We calculate the density and effective hole mass of 9 crystals that contain selenium with PBE, using GPAW 26.7.0, and collect the results in the table below.

| crystal | structure | density (g/cm³) | hole mass (mₑ) |
|---|---|---|---|
| WSe3 | P-42_1m | 4.0 | 1.47 |
| CaGa2Se4 | I-4 | 4.2 | 1.09 |
| AlGaIn2SeS5 | P1 | 4.5 | 0.68 |
| LiGaSe2 | Ama2 | 4.0 | 0.60 |
| Sc2SeO2 | I4/mmm | 4.5 | 0.49 |
| Pb4Te3Se | P3m1 | 6.4 | 0.37 |
| Mg2PbSe3 | P-3m1 | 5.7 | 0.29 |
| Zn4TeSe3 | P3m1 | 5.2 | 0.24 |
| Cd2SeS | P-4m2 | 5.0 | 0.21 |

The table shows a tendency for effective hole mass to fall where density rises. The tendency does not hold for Pb4Te3Se and Cd2SeS. With 6.4 g/cm³ against 5.0 g/cm³, Pb4Te3Se has the higher density, yet its effective hole mass (0.37 mₑ) is larger than that of Cd2SeS (0.21 mₑ).